The table lists the calculated mean nearest-neighbour distances of 17 crystals that contain iridium, obtained with PBE in VASP. Mean atomic masses are obtained from the formulas alone and are not results of the calculations.

```json
[
  {"crystal": "Ag4Pt3Ir", "structure": "P-6m2", "mean nearest-neighbour distance (Å)": 2.78, "mean atomic mass (u)": 151.1},
  {"crystal": "IrRu", "structure": "Pmmn", "mean nearest-neighbour distance (Å)": 2.69, "mean atomic mass (u)": 146.6},
  {"crystal": "Mn2HgIr4Ge", "structure": "R-3m", "mean nearest-neighbour distance (Å)": 2.58, "mean atomic mass (u)": 144.0},
  {"crystal": "TaCo3Ir3Mo", "structure": "Pm", "mean nearest-neighbour distance (Å)": 2.60, "mean atomic mass (u)": 128.8},
  {"crystal": "IrRu4", "structure": "I4/mmm", "mean nearest-neighbour distance (Å)": 2.68, "mean atomic mass (u)": 119.3},
  {"crystal": "CaZrIr6Si4", "structure": "P6/mmm", "mean nearest-neighbour distance (Å)": 2.55, "mean atomic mass (u)": 116.4},
  {"crystal": "NiIrRu2", "structure": "P-6m2", "mean nearest-neighbour distance (Å)": 2.60, "mean atomic mass (u)": 113.3},
  {"crystal": "Pd4Ir2SiGe2", "structure": "Pm", "mean nearest-neighbour distance (Å)": 2.44, "mean atomic mass (u)": 109.3},
  {"crystal": "NiCuIr", "structure": "P3m1", "mean nearest-neighbour distance (Å)": 2.54, "mean atomic mass (u)": 104.8},
  {"crystal": "HfNiIrSi2", "structure": "I-4m2", "mean nearest-neighbour distance (Å)": 2.44, "mean atomic mass (u)": 97.1},
  {"crystal": "Al3CuPtIr", "structure": "P4mm", "mean nearest-neighbour distance (Å)": 2.62, "mean atomic mass (u)": 88.6},
  {"crystal": "CeIrSi3", "structure": "I4mm", "mean nearest-neighbour distance (Å)": 2.52, "mean atomic mass (u)": 83.3},
  {"crystal": "Al6Ni2PtRh2Ir", "structure": "I4mm", "mean nearest-neighbour distance (Å)": 2.54, "mean atomic mass (u)": 72.7},
  {"crystal": "CoNi5Ir2Si8", "structure": "Pm", "mean nearest-neighbour distance (Å)": 2.31, "mean atomic mass (u)": 60.1},
  {"crystal": "CoIrRu2Si8", "structure": "R-3m", "mean nearest-neighbour distance (Å)": 2.40, "mean atomic mass (u)": 56.5},
  {"crystal": "Al8Ni2Cu4IrRu", "structure": "Immm", "mean nearest-neighbour distance (Å)": 2.55, "mean atomic mass (u)": 55.0},
  {"crystal": "CrIrO4", "structure": "Cmmm", "mean nearest-neighbour distance (Å)": 1.93, "mean atomic mass (u)": 51.4}
]
```

Among these crystals, Ag4Pt3Ir has the largest mean nearest-neighbour distance, at 2.78 Å, and CrIrO4 the smallest mean nearest-neighbour distance, at 1.93 Å. As a tendency, a larger mean nearest-neighbour distance is found together with a higher mean atomic mass. Pd4Ir2SiGe2 runs against this tendency: its mean atomic mass is higher than that of Al8Ni2Cu4IrRu (109.3 u vs. 55.0 u), but its mean nearest-neighbour distance is smaller (2.44 Å vs. 2.55 Å). CaZrIr6Si4 is a further exception: its mean atomic mass is higher than that of Al3CuPtIr (116.4 u vs. 88.6 u), yet its mean nearest-neighbour distance is smaller than that of Al3CuPtIr (2.55 Å vs. 2.62 Å).